### Calculated values: maximum atomic spin moment, density of states near the Fermi level, distance to the site's neighbours and change in volume per atom of point defects in crystals that contain aluminium

Listed here are 7 point defects in crystals that contain aluminium together with their maximum atomic spin moment, density of states near the Fermi level, distance to the site's neighbours and change in volume per atom. All values were obtained from PBE calculations carried out in the unnamed plane-wave code.

| crystal | crystal structure | defect | max. spin moment of an atom (μB) | DOS within 0.4 eV of the Fermi level (states/eV per atom) | mean distance to neighbours (Å) | change in volume (%) |
|---|---|---|---|---|---|---|
| TiAlO3 | R-3 | Sn-doped, cell of 40 atoms | 0.78 | 0.210 | 2.092 | 1.6 |
| AlCuSnO4 | Imma | 12.5% N | 0.33 | 0.216 | 1.894 | -0.3 |
| Al10WMo | P312 | Fe-doped, cell of 48 atoms | 2.29 | 0.260 | 2.741 | -0.5 |
| Ta3AlC2 | P6_3/mmc | 25% Fe | 1.70 | 0.315 | 2.879 | -1.1 |
| Al13Os4 | C2/m | Fe-doped, cell of 34 atoms | 2.36 | 0.345 | 2.701 | -0.5 |
| Ti3Al2Mo3C4 | P3m1 | Fe-doped, cell of 48 atoms | 1.43 | 0.443 | 1.989 | -0.5 |
| Al3CoNiPt | C2/m | Ir-doped, cell of 24 atoms | 0.67 | 0.511 | 2.735 | -0.6 |

- Crystals with a larger change in volume per atom generally have a lower density of states near the Fermi level.
- Against this tendency, the density of states near the Fermi level of Fe-doped Ti3Al2Mo3C4 is higher than that of Ta3AlC2 with 25% Fe, 0.443 states/eV per atom as opposed to 0.315 states/eV per atom, even though Fe-doped Ti3Al2Mo3C4 has the larger change in volume per atom of the two (-0.5 % as opposed to -1.1 %).
- Among these crystals, Ir-doped Al3CoNiPt shows the highest density of states near the Fermi level (0.511 states/eV per atom), while Sn-doped TiAlO3 shows the lowest (0.210 states/eV per atom).